For 9 crystals that contain oxygen, the band gap and density were calculated with rev-vdW-DF2. The calculations were run in CP2K, and the results are collected in the table below. The mean atomic mass is not a calculated result. It follows directly from the chemical formula.

| crystal | band gap (eV) | mean atomic mass (u) | density (g/cm³) |
|---|---|---|---|
| CO2 (P6_422) | 6.0 | 14.7 | 2.939 |
| TiO2 (Pbcn) | 2.6 | 26.6 | 4.266 |
| HfTiO4 (P-42_1m) | 2.2 | 48.4 | 7.040 |
| PdSO (R3m) | 0.5 | 51.5 | 5.243 |
| BaGeO3 (cubic perovskite) | 0.0 | 51.6 | 6.708 |
| Ba2YNbO6 (Fm-3m) | 2.9 | 55.2 | 5.962 |
| CsOs2O6 (Fd-3m) | 0.0 | 67.7 | 7.689 |
| BaTaO3 (cubic perovskite) | 0.0 | 73.3 | 8.835 |
| Hg2O (Pn-3m) | 0.0 | 139.1 | 9.564 |

The table shows a tendency for the band gap to decrease as the density increases. HfTiO4 and PdSO run against this tendency. HfTiO4 has the higher density (7.040 g/cm³ against 5.243 g/cm³), yet its band gap is larger (2.2 eV against 0.5 eV).